## Crystals of space group Pmc2_1: formation energy and mean nearest-neighbour distance

The table we put together listed the formation energy and mean nearest-neighbour distance of 13 crystals of space group Pmc2_1, all calculated with PET-MAD-S 1.6+D3(BJ) in UPET.

```
crystal	formation energy (eV/atom)	mean nearest-neighbour distance (Å)
GaInSbP	-0.2805	2.48
GaInAsP	-0.4031	2.43
Ga2PN	-0.4391	2.07
Ga2AsP	-0.4630	2.37
B2PN	-0.4651	1.70
Sb2SeSI2	-0.5081	2.74
WMoTeSe3	-0.5495	2.55
Sn2SeS3	-0.5553	2.59
BiSbS2I2	-0.6073	2.74
Mo2TeSe3	-0.6299	2.55
ZnCdSeS	-0.8554	2.42
Al2PN	-0.9779	2.02
SrF2	-4.0883	2.41
```

Going down the group in the series B2PN 1.70 Å, Al2PN 2.02 Å, Ga2PN 2.07 Å, the mean nearest-neighbour distance rose at every step. Put side by side, formation energy and mean nearest-neighbour distance showed no clear relation for these crystals. Ga2AsP had a formation energy of −0.4630 eV/atom and B2PN one of −0.4651 eV/atom, nearly equal, yet the mean nearest-neighbour distance of Ga2AsP was 2.37 Å and that of B2PN was 1.70 Å.